### Density, mean nearest-neighbour distance and lattice parameter c of crystals of space group R-3c that contain chlorine from calculation

For 6 crystals of space group R-3c that contain chlorine, the density, mean nearest-neighbour distance and lattice parameter c listed here were calculated with PBE, using VASP 6.6.1. The mean atomic mass is given by the chemical formula alone and was not calculated.

```
crystal     density (g/cm³)  mean atomic mass (u)  mean nearest-neighbour distance (Å)  c (Å)
Ag2Cl3                4.533                  64.4                               2.6542  18.32
Cs6Cl4O               3.517                  86.8                               3.1353  16.95
Cs4PbCl6              3.580                  86.5                               3.1647  16.83
CsRb3PbCl6            3.335                  73.6                               3.1055  16.56
AlCl3                 2.620                  33.3                               2.3595  16.07
Rb4PbCl6              3.229                  69.3                               3.0878  16.03
```

Broadly, the lattice parameter c and the density move in the same direction: the larger the one, the higher the other, with some exceptions. One exception is Cs6Cl4O: its lattice parameter c is larger than that of Cs4PbCl6 (16.95 Å against 16.83 Å), yet its density, 3.517 g/cm³, is lower than that of Cs4PbCl6, 3.580 g/cm³. At the top of the range in lattice parameter c stands Ag2Cl3 with 18.32 Å, while Rb4PbCl6, with 16.03 Å, sits at the bottom.